**The mean nearest-neighbour distance, band gap and density of states near the Fermi level of crystals of three elements**

The following table gathers 7 crystals of three elements. For each of them, the mean nearest-neighbour distance, band gap and density of states near the Fermi level were obtained by calculation with PBE+D3 in GPAW 26.7.0.

| crystal | mean nearest-neighbour distance (Å) | band gap (eV) | DOS within 0.2 eV of the Fermi level (states/eV per atom) |
|---|---|---|---|
| Li2InPb (Heusler) | 2.9726 | 0.00 | 0.34 |
| Li2CdPb (Heusler) | 2.9324 | 0.00 | 0.33 |
| LiMg2Tl (Heusler) | 2.9989 | 0.00 | 0.29 |
| GaCuS2 (P3m1) | 2.2588 | 0.00 | 0.12 |
| In4PN3 (P3m1) | 2.2142 | 0.00 | 0.10 |
| InAuO (Cmme) | 2.1578 | 0.00 | 0.07 |
| Al4PN3 (P3m1) | 1.9541 | 0.00 | 0.05 |

The mean nearest-neighbour distance spans a range from 1.9541 Å for Al4PN3 up to 2.9989 Å for LiMg2Tl. A higher density of states near the Fermi level mostly goes together with a larger mean nearest-neighbour distance in this table, although some crystals depart from this. Exceptions exist, and Li2InPb and LiMg2Tl provide one. Although Li2InPb has the higher density of states near the Fermi level of the two, 0.34 states/eV per atom against 0.29 states/eV per atom, its mean nearest-neighbour distance of 2.9726 Å is smaller than that of LiMg2Tl, 2.9989 Å. It is worth remembering that PBE+D3 usually underestimates band gaps compared with measurement.